### Computed volume per atom and density for crystals that contain aluminium

For 9 crystals that contain aluminium, the volume per atom and density were calculated with r2SCAN using VASP. The results are tabulated below. The mean atomic mass column followed directly from each formula and was not calculated.

```
crystal,structure,mean atomic mass (u),volume per atom (Å³),density (g/cm³)
AlRe2,I4/mmm,133,14.19,15.578
BaTa2Al2Pb3O12,I4mm,68,12.40,9.148
Al3RuW,I4mm,73,14.24,8.530
AlGa2In2Sb5,I-4m2,100,31.42,5.311
Sc6Al3GaIn2N12,P-1,34,10.74,5.270
Sc4Al3N7,R-3m,26,10.08,4.221
AlGa2In3P6,Cm,58,22.96,4.199
Al3Ni,P-6m2,35,14.09,4.115
AlGa2In2P5,I-4m2,55,22.35,4.094
```

The density was highest for AlRe2, with 15.578 g/cm³, and lowest for AlGa2In2P5, with 4.094 g/cm³. A higher density tended to go with a higher mean atomic mass.

Sc4Al3N7 and AlGa2In2P5 went against this tendency. Sc4Al3N7 had the higher density (4.221 g/cm³ against 4.094 g/cm³), yet its mean atomic mass (26 u) was lower than that of AlGa2In2P5 (55 u). Despite heavier atoms, AlGa2In2P5 fell below Sc4Al3N7 in density. The larger volume per atom of AlGa2In2P5, 22.35 Å³ against 10.08 Å³, explained this, as density is the mean atomic mass over the volume per atom. BaTa2Al2Pb3O12 and AlGa2In2Sb5 formed a further exception. BaTa2Al2Pb3O12 had the higher density (9.148 g/cm³ against 5.311 g/cm³), yet its mean atomic mass was lower (68 u against 100 u). Density is mean atomic mass divided by volume per atom. For AlGa2In2Sb5 the heavier atoms were outweighed by a larger volume per atom, 31.42 Å³ compared with 12.40 Å³ for BaTa2Al2Pb3O12, so AlGa2In2Sb5 was the less dense of the two. For the 4 entries that contain indium, the mean density came to 4.718 g/cm³. For the others it came to 8.318 g/cm³.